# Crystals that contain cobalt: maximum atomic spin moment and volume per atom

The table below lists the maximum atomic spin moment and volume per atom of 18 crystals that contain cobalt, calculated with PBE in VASP. The mean atomic mass is not a result of the calculations. It follows directly from the chemical formula.

| crystal | structure | mean atomic mass (u) | max. spin moment of an atom (μB) | volume per atom (Å³) |
|---|---|---|---|---|
| Mn4Ga3Co8Si | R-3m | 58 | 2.8 | 11.53 |
| Fe3Co2Ni | P2/m | 57 | 2.8 | 11.49 |
| MnGaCo2 | Heusler | 61 | 2.7 | 11.67 |
| CdCo2O3 | I-4m2 | 46 | 2.5 | 13.27 |
| Co2CuO3 | I4/mmm | 38 | 2.4 | 9.85 |
| Sc2Fe3CoSi4 | Pma2 | 43 | 1.5 | 13.07 |
| ZrNb2Co9 | I4/mmm | 67 | 1.1 | 12.64 |
| TiAlCoPt | Pmmm | 82 | 0.9 | 14.08 |
| Y2Co2Hg | P4/mbm | 99 | 0.9 | 19.86 |
| In2CoSn | P3m1 | 102 | 0.8 | 22.32 |
| Zr4Co13C4 | Cmmm | 56 | 0.8 | 11.92 |
| Co2Mo4C | Fd-3m | 73 | 0.4 | 12.78 |
| Sr3Co6Ge4P2 | Immm | 65 | 0.3 | 17.30 |
| Ta6V3Co3C2 | Imm2 | 103 | 0.2 | 13.61 |
| Lu3ScCo2 | Fd-3m | 115 | 0.0 | 19.96 |
| HfAl8Co4 | I4/mmm | 48 | 0.0 | 13.78 |
| HfCoGe | Pnma | 103 | 0.0 | 15.24 |
| Hf3Co2PtPb3 | P-6 | 163 | 0.0 | 18.99 |

Of the crystals in the table, 3 contain hafnium. Their mean maximum atomic spin moment is 0.0 μB, whereas that of the rest is 1.3 μB. Crystals with a larger maximum atomic spin moment tend to have a smaller volume per atom, although the trend is not perfect. Compare In2CoSn with HfAl8Co4: In2CoSn has the larger maximum atomic spin moment (0.8 μB against 0.0 μB) but the larger volume per atom (22.32 Å³ against 13.78 Å³). Another pair that breaks the pattern is Y2Co2Hg and Ta6V3Co3C2. Although Y2Co2Hg has the larger maximum atomic spin moment, at 0.9 μB compared with 0.2 μB, its volume per atom of 19.86 Å³ is larger than that of Ta6V3Co3C2, which is 13.61 Å³.